For 10 crystals of four elements, the table gives the minimum direct gaps as calculated with PBE0 in VASP. The structures had been relaxed with LDA before these calculations. Mean atomic masses are taken from the formulas, not from the calculations.

| crystal | structure | mean atomic mass (u) | minimum direct gap (eV) |
|---|---|---|---|
| CsPbHBr2 | P4/mmm | 100.19 | 1.2 |
| GaInAg2Te4 | Fmm2 | 113.84 | 1.3 |
| Al2InBAs4 | Pm | 59.91 | 1.9 |
| Al2InBP4 | Pm | 37.94 | 2.1 |
| Al4Sb2AsP | I-4 | 57.17 | 2.5 |
| AlIn3B2N6 | P31m | 39.76 | 2.8 |
| Sc2AlIn3N6 | P31m | 45.45 | 3.4 |
| BaCuSF | P4/nmm | 62.98 | 3.4 |
| BaSrHf2O6 | Amm2 | 67.79 | 6.3 |
| BaCaHf2O6 | Amm2 | 63.04 | 6.5 |

For these crystals, minimum direct gap and mean atomic mass are not clearly related. Averaged over the 3 crystals that contain barium, the minimum direct gap is 5.4 eV. The remaining crystals average 2.2 eV. Among these crystals, BaCaHf2O6 has the largest minimum direct gap, at 6.5 eV, and CsPbHBr2 the smallest minimum direct gap, at 1.2 eV.